Calculations with r2SCAN, carried out in VASP 6.6.1, give the work function, surface energy and mean nearest-neighbour distance of the 12 films with (001) faces that contain silicon listed below.

```
crystal	crystal structure	film	work function (eV)	surface energy (J/m²)	mean nearest-neighbour distance (Å)
Ni2SiGe(001)	P2_1/m	5.7 Å	4.49	1.49	2.2810
IrSi(001)	P2_13	9.5 Å	4.72	1.41	2.4200
HfSi(001)	Pnma	7.8 Å	4.08	2.49	2.5399
FeSi(001)	P2_13	4.4 Å	4.34	1.97	2.3203
LaSi(001)	Pnma	9.0 Å	3.23	1.16	2.7773
TaW3Si8(001)	C2/m	7.9 Å	4.40	2.41	2.5299
HfTa2Si6(001)	C222	19.9 Å	4.14	2.50	2.5827
CoSi(001)	P2_13	11.0 Å	4.56	2.11	2.2910
PtSi(001)	Pnma	8.9 Å	4.93	1.60	2.3971
HfPdSi(001)	Pnma	11.3 Å	3.86	2.54	2.5581
CoNiSi2(001)	P2_1	8.8 Å	4.76	1.39	2.2899
PtRuSiGe(001)	P2_1	9.9 Å	4.48	1.61	2.3721
```

The mean nearest-neighbour distance spans from 2.2810 Å for Ni2SiGe(001) up to 2.7773 Å for LaSi(001). On the whole, a larger work function goes with a smaller mean nearest-neighbour distance in this table. Against this trend, PtSi(001) has a larger work function than Ni2SiGe(001) (4.93 eV and 4.49 eV), but a mean nearest-neighbour distance that is larger, 2.3971 Å as opposed to 2.2810 Å.